Comparing density and volume per atom across crystals that contain tellurium

The following table covers 10 crystals that contain tellurium. It shows their calculated density and volume per atom, obtained with MACE-MPA-0 in MACE 0.3.16. Unlike the other columns, the mean atomic mass was not computed. It is simply read off from the formula.

\begin{tabular}{lrrrr}
\hline
crystal & structure & density (g/cm³) & mean atomic mass (u) & volume per atom (Å³) \\
\hline
TiTeO4 & Cmmm & 5.276 & 40 & 12.560 \\
P2TeO2 & I4/mmm & 5.022 & 44 & 14.650 \\
Ni2RhTe4 & C2/m & 8.077 & 104 & 21.460 \\
CuHgTeS & P-4m2 & 6.746 & 106 & 26.079 \\
Zn4Te3Se & I-42m & 5.327 & 90 & 28.185 \\
AgInTe2 & P-42\_1m & 6.686 & 119 & 29.671 \\
SnPbTeS & R3m & 6.592 & 121 & 30.579 \\
Ge2Sb2Te3Se2 & Cm & 5.548 & 103 & 30.914 \\
Mg3CdTe3S & Pmm2 & 3.889 & 75 & 32.037 \\
SnPb3Te4 & P4/mmm & 7.468 & 156 & 34.764 \\
\hline
\end{tabular}

Of all the crystals here, Ni2RhTe4 has the highest density, with 8.077 g/cm³. The lowest density is found for Mg3CdTe3S, with 3.889 g/cm³. Most crystals with a higher density also have a higher mean atomic mass. This is a tendency, not a strict rule. Ni2RhTe4 and SnPbTeS go against this tendency. Ni2RhTe4 has the higher density of the two (8.077 g/cm³ and 6.592 g/cm³), but its mean atomic mass of 104 u is lower than that of SnPbTeS, which is 121 u. Compare SnPbTeS with Ni2RhTe4. The atoms of SnPbTeS are heavier, but they also occupy more space: 30.579 Å³ against 21.460 Å³. Since density is the mean atomic mass over the volume per atom, SnPbTeS ends up less dense. TiTeO4 has a density of 5.276 g/cm³ and Zn4Te3Se one of 5.327 g/cm³, so the two are nearly equal in this respect. Their mean atomic mass tells a different story: 40 u for TiTeO4, 90 u for Zn4Te3Se.